Survey of density, mean nearest-neighbour distance and formation energy across crystals that contain chromium

The table below lists the density, mean nearest-neighbour distance and formation energy of 8 crystals that contain chromium, calculated with SevenNet-l3i5 in SevenNet. It should be added that the mean atomic mass follows from the formula alone and is not an outcome of the calculations.

```
crystal     structure  density (g/cm³)  mean nearest-neighbour distance (Å)  mean atomic mass (u)  formation energy (eV/atom)
CrTe        NiAs type             6.40                                2.860                 89.80                      -0.093
MnCrSe2        P4/mmm             5.77                                2.667                 66.22                      -0.311
Cr6As5P           R32             6.33                                2.432                 59.80                      -0.271
Cr3Pt           Pm-3n            11.39                                2.408                 87.77                      -0.101
Hf2Nb2CrC5        R3m             9.61                                2.222                 65.48                      -0.570
Nb2CrN3         P-6m2             7.62                                2.126                 46.64                      -0.717
ZrCr2N3          Immm             6.51                                2.073                 39.54                      -0.769
ZrHfCrN3         Imm2             9.11                                2.000                 60.62                      -1.281
```

Of all entries, CrTe has the highest formation energy and ZrHfCrN3 the lowest formation energy, at -0.093 eV/atom and -1.281 eV/atom respectively. Crystals with a larger mean nearest-neighbour distance tend to have a higher formation energy as well, although the trend is not without exceptions. One departure from the trend concerns MnCrSe2 and Cr3Pt. With 2.667 Å against 2.408 Å, MnCrSe2 has the larger mean nearest-neighbour distance, but its formation energy (-0.311 eV/atom) is lower than that of Cr3Pt (-0.101 eV/atom). Taking separately the 3 crystals that contain nitrogen, one finds a mean formation energy of -0.922 eV/atom for them and of -0.269 eV/atom for the rest.